Films with (11-20) faces: computed electron affinity, band gap and surface energy

The following table holds the electron affinity, band gap and surface energy of 9 films with (11-20) faces. All values come from calculations with r2SCAN in VASP 6.6.1.

<table>
<tr><th>crystal</th><th>crystal structure</th><th>film</th><th>electron affinity (eV)</th><th>band gap (eV)</th><th>surface energy (J/m²)</th></tr>
<tr><td>NaCoO2(11-20)</td><td>R-3m</td><td>7.2 Å</td><td>3.3</td><td>0.391</td><td>2.08</td></tr>
<tr><td>ScAl2InN4(11-20)</td><td>P3m1</td><td>5.0 Å</td><td>3.4</td><td>1.314</td><td>1.71</td></tr>
<tr><td>LiTaO3(11-20)</td><td>R3c</td><td>7.8 Å</td><td>3.8</td><td>3.578</td><td>1.56</td></tr>
<tr><td>CaZn2P2(11-20)</td><td>P-3m1</td><td>4.0 Å</td><td>2.7</td><td>1.989</td><td>0.81</td></tr>
<tr><td>Ga2PN(11-20)</td><td>P3m1</td><td>5.3 Å</td><td>4.3</td><td>1.320</td><td>0.70</td></tr>
<tr><td>In3AsP2(11-20)</td><td>P3m1</td><td>4.3 Å</td><td>3.5</td><td>2.017</td><td>0.54</td></tr>
<tr><td>Ga2In3Sb2As3(11-20)</td><td>R3m</td><td>6.5 Å</td><td>4.5</td><td>0.544</td><td>0.53</td></tr>
<tr><td>Cd2SeS(11-20)</td><td>R-3m</td><td>3.9 Å</td><td>4.2</td><td>1.330</td><td>0.46</td></tr>
<tr><td>HgGeS(11-20)</td><td>P3m1</td><td>5.3 Å</td><td>4.2</td><td>1.328</td><td>0.31</td></tr>
</table>

Among the crystals, LiTaO3(11-20) reaches the largest band gap with 3.578 eV, while NaCoO2(11-20) shows the smallest band gap with 0.391 eV. We find no clear connection between the surface energy and the band gap here.